Table of ionisation energy and mean nearest-neighbour distance for films that contain oxygen

For 9 films that contain oxygen, we calculated the ionisation energy and mean nearest-neighbour distance with PBE+D3 in CP2K, and the results are gathered in the table below.

```
crystal        crystal structure                    film  ionisation energy (eV)  mean nearest-neighbour distance (Å)
MgCdO2(001)                    –  8 Å, Cd at the surface                     2.8                               2.0936
CuBiTeO(100)              P4/nmm                   8.0 Å                     3.8                               2.3641
MgZnO2(001)                    –  8 Å, Zn at the surface                     4.8                               2.0810
ZnCd3O4(010)                C2/m                   4.9 Å                     4.9                               2.0501
TeO2(001)               P4_32_12                   5.6 Å                     6.3                               1.9602
SiGeO4(010)                   Pc                  15.3 Å                     6.8                               1.6545
Cd2As2O7(110)               C2/m                   5.6 Å                     7.5                               1.8158
GeO2(001)               P4_12_12                   5.4 Å                     7.9                               1.7153
SnO2(100)                 rutile                  11.9 Å                     8.1                               2.0751
```

Crystals with a larger mean nearest-neighbour distance mostly have a lower ionisation energy, although this is a tendency rather than a strict rule. An exception appears with SnO2(100) and SiGeO4(010). The ionisation energy of SnO2(100) is higher (8.1 eV, against 6.8 eV for SiGeO4(010)), even though SnO2(100) has the larger mean nearest-neighbour distance (2.0751 Å, against 1.6545 Å). The largest mean nearest-neighbour distance in the table belongs to CuBiTeO(100) (2.3641 Å). The smallest mean nearest-neighbour distance belongs to SiGeO4(010) (1.6545 Å).